# Band gaps, crystals that contain oxygen

The table lists band gaps for 7 crystals that contain oxygen, calculated with RPBE in GPAW. All structures had been relaxed with r2SCAN before these calculations. Mean atomic mass is not a calculated result. It follows from the formula.

| crystal | mean atomic mass (u) | band gap (eV) |
|---|---|---|
| SnPbO3 (cubic perovskite) | 74.8 | 1.55 |
| MgCd2TeO6 (Fm-3m) | 47.3 | 0.17 |
| CoSO4 (Cmcm) | 25.8 | 0.55 |
| In2O3 (Pbcn) | 55.5 | 1.07 |
| Nb2Pb4O9 (P-3m1) | 77.2 | 2.40 |
| W3MoO12 (P4/mmm) | 52.5 | 0.28 |
| Ba2HfTiO6 (P4/mmm) | 59.7 | 1.90 |

Band gap is largest for Nb2Pb4O9 (2.40 eV) and smallest for MgCd2TeO6 (0.17 eV). Crystals with a larger band gap mostly have a higher mean atomic mass, with some exceptions. Compare CoSO4 and MgCd2TeO6. CoSO4 has a larger band gap (0.55 eV vs 0.17 eV), but its mean atomic mass is lower: 25.8 u vs 47.3 u.